## Results for crystals that contain sulfur: mean nearest-neighbour distances

I computed the mean nearest-neighbour distances for 9 crystals that contain sulfur with PET-OMAD-S, using UPET, and collect the results in the following table. I did not calculate the mean atomic mass. It is fixed by the chemical formula alone.

| crystal | mean atomic mass (u) | mean nearest-neighbour distance (Å) |
|---|---|---|
| SnPbTeS (P4/mmm) | 121.39 | 3.0487 |
| Ba4Te3S (Pm-3m) | 120.52 | 3.4083 |
| ZnCd2Te2S (Imm2) | 96.24 | 2.5980 |
| Sc2Ge2Te3S2 (Cm) | 75.79 | 2.6405 |
| Mg2Cd2SeS3 (Cm) | 56.07 | 2.4811 |
| NiS (P4_2/m) | 45.38 | 2.1662 |
| ZnCu2SiS4 (I-4) | 43.60 | 2.2040 |
| Na6ZnS4 (P6_3mc) | 30.14 | 2.5798 |
| Li3VS4 (P-43m) | 25.00 | 2.2563 |

Crystals with a larger mean nearest-neighbour distance mostly have a higher mean atomic mass as well. The tendency does not hold for Na6ZnS4 and NiS: although the mean nearest-neighbour distance of Na6ZnS4 (2.5798 Å) is larger than that of NiS (2.1662 Å), the mean atomic mass of Na6ZnS4 (30.14 u) is lower than that of NiS (45.38 u).